# Point defects in crystals that contain copper: computed density of states near the Fermi level and defect formation energy

For 12 point defects in crystals that contain copper, the density of states near the Fermi level and defect formation energy were calculated with r2SCAN using GPAW 26.7.0, and the results are collected in the following table.

```
crystal    crystal structure                                                       defect  DOS within 0.4 eV of the Fermi level (states/eV per atom)  defect formation energy (eV)
Al3Cu3Ir2               P3m1         Ir vacancy (next to 6 Al and 5 Cu), cell of 31 atoms                                                       0.35                           1.9
Cu3Au             Cu3Au type                          Cu-on-Au antisite, cell of 32 atoms                                                       0.29                           0.1
Al7Cu                   C2/m                   Al vacancy (site 4 of 4), cell of 23 atoms                                                       0.38                           0.8
MnInCu4               P6_3mc                          Mn-on-In antisite, cell of 36 atoms                                                       0.33                           0.6
ZrCuSiP               P4/nmm                                 Zr vacancy, cell of 31 atoms                                                       0.26                           5.0
LiBeCuIr               F-43m                          Be-on-Ir antisite, cell of 32 atoms                                                       0.24                           1.2
Ga2Cu                 P4/mmm                          Cu-on-Ga antisite, cell of 24 atoms                                                       0.27                           0.1
MgCuSi                 P-62m  Cu-on-Si antisite (next to 6 Cu and 3 Mg), cell of 27 atoms                                                       0.34                           0.0
MgCu4Sn                F-43m                                 Cu vacancy, cell of 23 atoms                                                       0.27                           1.1
AlCoCu                  P3m1                                 Cu vacancy, cell of 26 atoms                                                       0.53                           1.3
Al4CuRu               P4/mmm                             C interstitial, cell of 25 atoms                                                       0.31                           0.9
Cu7Ir                 P4/mmm                                 Ir vacancy, cell of 31 atoms                                                       0.47                           1.1
```

The defect formation energy spans from 0.0 eV for the Cu-on-Si antisite in MgCuSi up to 5.0 eV for the Zr vacancy in ZrCuSiP. Comparing density of states near the Fermi level with defect formation energy across the table reveals no clear pattern.

Energies of the defects are given for atoms exchanged with the pure elements, and the defects themselves are neutral.